This table holds calculated values of minimum optical phonon frequency, lattice parameter b and density of states near the Fermi level for 8 crystals of space group Cmmm that contain niobium. The calculations used PBE and were run in GPAW.

```
crystal	min. optical phonon at Γ (cm⁻¹)	b (Å)	DOS within 0.2 eV of the Fermi level (states/eV per atom)
NbMn	191	4.494	1.14
NbRe	148	4.528	0.58
NbW	162	4.570	0.66
NbMo	189	4.593	0.64
NbV	143	4.625	1.64
TaNb	112	4.693	1.44
Ta3Nb	62	4.699	1.44
TiNbGe2	26	4.756	0.56
```

The lattice parameter b and the minimum optical phonon frequency tend to move in opposite directions. Where the lattice parameter b is larger, the minimum optical phonon frequency is mostly lower. NbMo and NbRe go against this tendency. NbMo has the larger lattice parameter b (4.593 Å against 4.528 Å), yet its minimum optical phonon frequency, 189 cm⁻¹, is higher than that of NbRe, 148 cm⁻¹. The minimum optical phonon frequency spans from 26 cm⁻¹ for TiNbGe2 to 191 cm⁻¹ for NbMn.